# Calculated density and volume per atom for crystals that contain cobalt

For 14 crystals that contain cobalt we have calculated the density and volume per atom with CHGNet 0.3.0, using the chgnet package, and the results are collected in the following table. The mean atomic mass listed in the table follows from the formula of each crystal and does not depend on the calculations.

```
crystal             density (g/cm³)  mean atomic mass (u)  volume per atom (Å³)
LaAl4Co (Pmma)                  4.6                 50.96                 18.37
Zr2HfCo6Si6 (C2/m)              7.3                 58.87                 13.47
Ti3Co3Si2Ge (P-6)               6.2                 49.91                 13.35
CoNi3Si8 (Cmmm)                 4.9                 38.31                 13.11
Na2CoF6 (Fm-3m)                 3.2                 24.32                 12.81
TaNb3Co8 (R3m)                 10.1                 77.59                 12.78
AlCo (WC type)                  5.8                 42.96                 12.37
Co3Ni3Pt2 (P-4m2)              12.7                 92.88                 12.15
Fe5Co4Pd (P4/mmm)               8.8                 62.14                 11.79
Co2NiRhP2 (P-62m)               8.1                 56.90                 11.66
CoCuRh4O8 (F-43m)               6.9                 47.29                 11.45
FeCo2Si (Heusler)               7.5                 50.45                 11.13
FeCo3 (Pmm2)                    8.8                 58.16                 10.92
CoB (Pnma)                      7.5                 34.87                  7.76
```

- The density is highest for Co3Ni3Pt2, where it reaches 12.7 g/cm³, and lowest for Na2CoF6, where it comes to 3.2 g/cm³.
- On the whole, crystals with a higher mean atomic mass also tend to have a higher density, although the trend is not without exceptions.
- The tendency does not hold for LaAl4Co and CoB. With a higher mean atomic mass (50.96 u against 34.87 u), LaAl4Co still has a lower density (4.6 g/cm³ against 7.5 g/cm³).
- Density is the mean atomic mass over the volume per atom, so the heavier atoms of LaAl4Co are outweighed by the space they fill. Each takes up 18.37 Å³, against 7.76 Å³ in CoB, and this is why LaAl4Co is the less dense crystal.